### The elastic constant C13, elastic constant C33, band gap and elastic constant C11 of crystals of four elements

Calculations with VASP 6.6.1 at the PBE level furnish the elastic constant C13, elastic constant C33, band gap and elastic constant C11 of the 11 crystals of four elements collected in the following table.

| crystal | structure | C13 (GPa) | C33 (GPa) | band gap (eV) | C11 (GPa) |
|---|---|---|---|---|---|
| YCd4PO4 | P4/mmm | 47.9 | 138.24 | 0.0 | 154.79 |
| Cs2Mg2BiSb | P4mm | 8.3 | 16.85 | 0.7 | 40.50 |
| LaYGa2O6 | P-3m1 | 130.0 | 216.29 | 2.5 | 193.42 |
| BaMg2AsP | P4mm | 24.8 | 63.24 | 1.1 | 82.34 |
| Ni2PtTeO6 | R3 | 115.2 | 160.61 | 0.4 | 220.79 |
| Al3BiSbP | P3m1 | 26.5 | 107.18 | 0.0 | 89.50 |
| Zr2TaNbN4 | P-6m2 | 148.8 | 557.31 | 0.0 | 516.89 |
| Sr2ZrHfO6 | P4/mmm | 73.9 | 326.81 | 3.4 | 278.08 |
| LiGaAsI | R3m | 11.6 | 51.23 | 0.7 | 69.77 |
| ZrNiMoSi2 | I-4m2 | 147.1 | 262.18 | 0.0 | 163.72 |
| Ga4SbAs2P | P-42m | 40.1 | 94.05 | 0.0 | 94.96 |

At 557.31 GPa, the elastic constant C33 of Zr2TaNbN4 is the highest in the table, whereas that of Cs2Mg2BiSb, at 16.85 GPa, is the lowest. There is a general tendency for the elastic constant C33 to be higher in those crystals whose elastic constant C11 is higher. Compare Ni2PtTeO6 with ZrNiMoSi2. With 220.79 GPa against 163.72 GPa, Ni2PtTeO6 has a higher elastic constant C11, yet its elastic constant C33 of 160.61 GPa is lower than the 262.18 GPa of ZrNiMoSi2. Those crystals that contain zirconium, 3 in number, average 382.10 GPa in elastic constant C33, whereas the rest average 105.96 GPa. The band gaps obtained with PBE are, as a rule, smaller than those found by experiment.